# Computed longitudinal speed of sound, transverse speed of sound and Young's modulus of crystals of three elements

Calculated longitudinal speed of sound, transverse speed of sound and Young's modulus for 14 crystals of three elements are given in the table. The calculations used SevenNet-l3i5 as implemented in SevenNet.

| crystal | structure | longitudinal speed of sound (km/s) | transverse speed of sound (km/s) | Young's modulus (GPa) |
|---|---|---|---|---|
| AlGaO3 | R3c | 8.329 | 4.60 | 277 |
| VMnO4 | Cmmm | 8.150 | 4.05 | 205 |
| Mg3ZnO4 | P4/mmm | 7.891 | 4.56 | 223 |
| Ti6NO | P-31c | 7.023 | 3.71 | 170 |
| HfTiN2 | P4/mmm | 6.769 | 3.67 | 341 |
| Cr2AlAs | P2_1 | 6.076 | 3.06 | 155 |
| Ta2Nb3N5 | C2/m | 5.973 | 2.72 | 217 |
| W3Si4Ge2 | Fmm2 | 5.773 | 3.03 | 251 |
| Lu3GaO6 | R-3 | 5.318 | 2.76 | 178 |
| MnBe3Se4 | P-43m | 5.166 | 2.77 | 84 |
| NiPt2Ir2 | C2/m | 4.263 | 2.08 | 223 |
| Na6ZnAl2 | C2/m | 3.956 | 1.97 | 18 |
| ThBiSe | P4/nmm | 3.098 | 1.31 | 48 |
| La9Pd5Pt | P1 | 2.558 | 0.75 | 13 |

- The highest Young's modulus in the table belongs to HfTiN2 (341 GPa), and the lowest to La9Pd5Pt (13 GPa).
- There is a general tendency for the Young's modulus to be higher in crystals whose longitudinal speed of sound is higher, with some departures.
- An exception is Cr2AlAs: its longitudinal speed of sound (6.076 km/s) is higher than that of NiPt2Ir2 (4.263 km/s), yet its Young's modulus (155 GPa) is lower than that of NiPt2Ir2 (223 GPa).
- The same departure from the tendency appears for VMnO4 and W3Si4Ge2. Although VMnO4 has the higher longitudinal speed of sound of the two (8.150 km/s versus 5.773 km/s), its Young's modulus is lower: 205 GPa against 251 GPa.